Nitrogen-doped crystals that contain oxygen: gap between filled and empty levels and maximum atomic spin moment

Calculations with PBE+U in SIESTA supply the gap between filled and empty levels and maximum atomic spin moment of 9 nitrogen-doped crystals that contain oxygen, which the following table sets side by side. A prior relaxation with PBE fixes the crystal structures used here.

| crystal | crystal structure | defect | gap between filled and empty levels (eV) | max. spin moment of an atom (μB) |
|---|---|---|---|---|
| GaInCu2O4 | P-6m2 | N-doped, cell of 48 atoms | 0.0 | 0.2 |
| NaTi2BiO6 | C2/m | N-doped, cell of 30 atoms | 0.1 | 0.3 |
| SrCu2O2 | I4_1/amd | N-doped, cell of 30 atoms | 0.1 | 0.4 |
| KLaTi2O6 | Amm2 | N-doped, cell of 30 atoms | 0.2 | 0.8 |
| Ni3SO6 | R3 | N-doped, cell of 40 atoms | 0.3 | 1.7 |
| PbTiO3 | Cmm2 | N-doped, +1% biaxial strain in the (110) plane, cell of 30 atoms | 0.3 | 0.7 |
| LiNbMnO4 | P4_322 | N-doped, cell of 28 atoms | 0.4 | 4.6 |
| BaTiO3 | Amm2 | N-doped, cell of 30 atoms | 0.9 | 0.6 |
| Ti3VO8 | Pm | N-doped, cell of 24 atoms | 2.0 | 1.0 |

Where the gap between filled and empty levels is larger, the maximum atomic spin moment tends to be larger too. The trend does not hold for N-doped BaTiO3 and N-doped Ni3SO6. The gap between filled and empty levels of N-doped BaTiO3 (0.9 eV) exceeds that of N-doped Ni3SO6 (0.3 eV), while the maximum atomic spin moment of N-doped BaTiO3 (0.6 μB) is smaller than the 1.7 μB of N-doped Ni3SO6. The largest maximum atomic spin moment belongs to N-doped LiNbMnO4 (4.6 μB) and the smallest to N-doped GaInCu2O4 (0.2 μB).